Transverse speed of sound, density, shear modulus and elastic constant C33 of crystals of four elements

Listed below are the transverse speed of sound, density, shear modulus and elastic constant C33 of 7 crystals of four elements. All values were obtained from calculations with PET-OMat-S in UPET.

| crystal | transverse speed of sound (km/s) | density (g/cm³) | shear modulus (GPa) | C33 (GPa) |
|---|---|---|---|---|
| ZrHfTi2N4 (P4/mmm) | 4.1 | 8.02 | 137.9 | 518.86 |
| CrCuGe2O6 (R3) | 3.7 | 5.76 | 80.2 | 217.46 |
| V4MoAs4C (P3m1) | 3.7 | 7.22 | 100.0 | 360.69 |
| Co5Ni2SiGe3 (P-6m2) | 2.6 | 8.23 | 57.6 | 275.32 |
| AlFeBi2O6 (R3) | 2.6 | 8.16 | 55.7 | 172.43 |
| Ni3PtSiGe (P3m1) | 2.1 | 10.59 | 48.6 | 237.77 |
| BeCdHgSe3 (P3m1) | 1.6 | 6.01 | 16.3 | 105.95 |

The highest elastic constant C33 in the table is found for ZrHfTi2N4 (518.86 GPa), the lowest for BeCdHgSe3 (105.95 GPa). As a rule, the crystals with the higher shear modulus are also those with the higher elastic constant C33. An exception is found in CrCuGe2O6 and Co5Ni2SiGe3: CrCuGe2O6 has the higher shear modulus of the two (80.2 GPa against 57.6 GPa), yet its elastic constant C33 is lower than that of Co5Ni2SiGe3 (217.46 GPa against 275.32 GPa).